**Crystals of three elements: elastic constant C13 and minimum direct gap**

For 16 crystals of three elements I calculated the elastic constant C13 and minimum direct gap with PBE, using the unnamed plane-wave code, and collected the results in the table below.

| crystal | structure | C13 (GPa) | minimum direct gap (eV) |
|---|---|---|---|
| KAlF4 | I-4m2 | 8.1 | 6.4 |
| MgZn2Te3 | P3m1 | 23.3 | 1.2 |
| Cd3Te2Se | P3m1 | 24.9 | 0.2 |
| Zn2TeSe | R3m | 27.4 | 0.5 |
| Mg5ZnSe6 | R3 | 31.8 | 2.3 |
| Pb2SeS | R-3m | 37.2 | 0.5 |
| CaClF | P4/nmm | 38.9 | 5.7 |
| Si4Ge5Sn | I-4m2 | 42.0 | 0.3 |
| MgHgS2 | P-4m2 | 45.6 | 1.1 |
| LaClO | P4/nmm | 49.4 | 4.1 |
| AlGa3P4 | P-4m2 | 54.8 | 1.7 |
| SiSnC2 | P6_3mc | 55.1 | 2.1 |
| TiSi5C6 | P3m1 | 68.7 | 1.5 |
| Zr3Si3N8 | P-6 | 81.5 | 2.1 |
| CuScO2 | P6_3/mmc | 95.5 | 2.4 |
| Sc3Al2N5 | I4/mmm | 129.1 | 0.4 |

Of all the entries, KAlF4 has the lowest elastic constant C13 (8.1 GPa), while Sc3Al2N5 has the highest (129.1 GPa). In this table I can't see any clear relation between elastic constant C13 and minimum direct gap. The 3 crystals that contain tellurium have a mean elastic constant C13 of 25.2 GPa, and the rest have a mean of 56.7 GPa.